### The bulk modulus and minimum optical phonon frequency of crystals that contain antimony

Calculations with PET-OMAD-S in UPET 0.3.1 supplied the bulk modulus and minimum optical phonon frequency of the 14 crystals that contain antimony shown in the table. The mean atomic mass is not a calculated result but follows directly from the chemical formula.

| crystal | structure | bulk modulus (GPa) | min. optical phonon at Γ (cm⁻¹) | mean atomic mass (u) |
|---|---|---|---|---|
| K2AuSb | Cmcm | 17.28 | 27 | 99.2 |
| AlGa2In3Sb6 | Cm | 44.91 | 31 | 103.5 |
| GaIn2SbAs2 | P3m1 | 49.58 | 36 | 95.2 |
| Al2GaInSb4 | Pmm2 | 48.07 | 41 | 90.7 |
| Al4Sb3As | P3m1 | 54.24 | 42 | 68.5 |
| Ga3SbAs2 | P3m1 | 56.46 | 47 | 80.1 |
| AlAg6Sb | Pmm2 | 97.02 | 59 | 99.5 |
| Mg2Sb | I4/mmm | 45.69 | 61 | 56.8 |
| Mg3SbP | Pmm2 | 43.50 | 70 | 45.1 |
| Al3Ga3SbN5 | Cm | 127.40 | 75 | 40.2 |
| VGe2Sb | R3m | 79.13 | 88 | 79.5 |
| Sc6AlB2Sb | P4/mmm | 82.13 | 102 | 44.0 |
| Hf2Be2AlSb | P-6m2 | 111.79 | 123 | 87.3 |
| LuNiSb | half-Heusler | 107.08 | 156 | 118.5 |

- Among the crystals listed, LuNiSb has the highest minimum optical phonon frequency, at 156 cm⁻¹, and K2AuSb the lowest minimum optical phonon frequency, at 27 cm⁻¹.
- Where the bulk modulus is higher, the minimum optical phonon frequency is usually higher too.
- Take GaIn2SbAs2 and Mg3SbP. The bulk modulus of GaIn2SbAs2 is higher, 49.58 GPa against 43.50 GPa, but its minimum optical phonon frequency, 36 cm⁻¹, is lower than that of Mg3SbP, 70 cm⁻¹.
- Al4Sb3As is a further exception when compared with Mg2Sb. Its bulk modulus is higher, 54.24 GPa versus 45.69 GPa, but its minimum optical phonon frequency is lower, 42 cm⁻¹ versus 61 cm⁻¹.
- Of the entries, 3 contain indium. Their minimum optical phonon frequency averages 36 cm⁻¹, against 77 cm⁻¹ for the others.